Calculations with PBEsol in GPAW 26.7.0 provide the mean nearest-neighbour distance, surface energy and minimum direct gap of 9 films that contain germanium, which are given in the table below.

| crystal | crystal structure | film | mean nearest-neighbour distance (Å) | surface energy (J/m²) | minimum direct gap (eV) |
|---|---|---|---|---|---|
| GeSnO4(110) | I4_1md | 6.9 Å | 1.90 | 1.1 | 1.850 |
| ZrGeO4(010) | Cmmm | 6.7 Å | 1.91 | 0.9 | 1.838 |
| Si2GeC(010) | Cm | 6.8 Å | 1.98 | 1.2 | 0.437 |
| Ag2GeS3(010) | Cmc2_1 | 3.5 Å | 2.25 | 0.3 | 1.402 |
| BeGeAs2(11-20) | R3m | 3.8 Å | 2.25 | 0.7 | 1.295 |
| Ga2GeS(110) | I-42d | 15.8 Å | 2.42 | 0.6 | 0.912 |
| MgGeSe3(11-20) | R3c | 9.9 Å | 2.44 | 0.1 | 1.099 |
| Ge2SeS(010) | Cm | 3.8 Å | 2.48 | 0.3 | 1.431 |
| GeSnSeS(11-20) | R3m | 4.0 Å | 2.52 | 0.2 | 1.447 |

The largest mean nearest-neighbour distance is found for GeSnSeS(11-20) and the smallest for GeSnO4(110). A tendency can be seen in the table: a higher surface energy mostly comes with a smaller mean nearest-neighbour distance. Compare Ga2GeS(110) with Ag2GeS3(010). The surface energy is higher for Ga2GeS(110) (0.6 J/m², against 0.3 J/m²), while the mean nearest-neighbour distance of Ga2GeS(110) is larger (2.42 Å, against 2.25 Å).